Computed mean nearest-neighbour distance, minimum optical phonon frequency and isotopically pure lattice thermal conductivity at 300 K for a set of crystals of space group P3m1

The 17 crystals of space group P3m1 below are listed with their mean nearest-neighbour distance, minimum optical phonon frequency and isotopically pure lattice thermal conductivity at 300 K, computed by r2SCAN in the unnamed code.

```
crystal       mean nearest-neighbour distance (Å)  min. optical phonon at Γ (cm⁻¹)  lattice thermal conductivity at 300 K, single isotopes (W/(m K))
MgZn3Te4                                     2.66                             31.8                                                                11
AlIn2Sb2As                                   2.64                             34.5                                                                13
In6As5P                                      2.62                             29.2                                                                24
GaInSbP                                      2.57                             41.1                                                                 9
Cd6SeS5                                      2.56                             23.7                                                                 8
Ga4In2Sb3As3                                 2.55                             28.9                                                                16
Al3Ga2InAs6                                  2.47                             36.9                                                                26
InCuSe2                                      2.47                             34.4                                                                 4
GaAlAs2                                      2.45                             68.7                                                                37
Al6SbP5                                      2.40                             47.4                                                                39
Al2Ga4As3P3                                  2.39                             45.4                                                                42
Al2GaInP4                                    2.39                             56.9                                                                39
Zn3HgSeS3                                    2.38                             27.9                                                                 3
Al5GaP6                                      2.37                             60.8                                                                56
Zn5CdSe2S4                                   2.36                             31.4                                                                 9
AlGa3P4                                      2.36                             67.9                                                                66
ScAl5N6                                      1.91                             87.8                                                               107
```

Crystals with a higher minimum optical phonon frequency tend to have a higher isotopically pure lattice thermal conductivity at 300 K. Counter to this, GaInSbP combines a higher minimum optical phonon frequency than In6As5P (41.1 cm⁻¹ against 29.2 cm⁻¹) with a lower isotopically pure lattice thermal conductivity at 300 K (9 W/(m K) against 24 W/(m K)).

A further exception is InCuSe2. Its minimum optical phonon frequency of 34.4 cm⁻¹ is higher than the 28.9 cm⁻¹ of Ga4In2Sb3As3, yet its isotopically pure lattice thermal conductivity at 300 K of 4 W/(m K) is lower than the 16 W/(m K) of Ga4In2Sb3As3. Of the crystals listed, ScAl5N6 has the highest isotopically pure lattice thermal conductivity at 300 K (107 W/(m K)) and Zn3HgSeS3 the lowest (3 W/(m K)). Such calculations leave open whether all of these crystals can be made. A part of them exists only on paper.